**Sheets that contain yttrium: energy above the bulk, layer spacing and density of states near the Fermi level**

The table below lists energy above the bulk, layer spacing and density of states near the Fermi level for 8 sheets that contain yttrium, all calculated with PBE+D3(BJ) in GPAW 26.7.0.

```
crystal      form  energy above the bulk (J/m²)  layer spacing (Å)  DOS within 0.2 eV of the Fermi level (states/eV per atom)
LaYTe6   2 layers                         0.400              12.84                                                       0.24
YMoSe3   2 layers                         0.525               9.52                                                       0.48
Y2C2IBr  2 layers                         0.268              10.11                                                       0.28
YNbSe4   3 layers                         0.538               5.92                                                       0.19
YCI      2 layers                         0.287              10.38                                                       0.28
LaYC2I2  2 layers                         0.258              10.58                                                       0.29
YScCl2   2 layers                         0.258               9.18                                                       1.09
YCBr     2 layers                         0.254               9.83                                                       0.27
```

The layer spacing runs from 5.92 Å for YNbSe4 up to 12.84 Å for LaYTe6. In this table, energy above the bulk and layer spacing don't show any clear relation.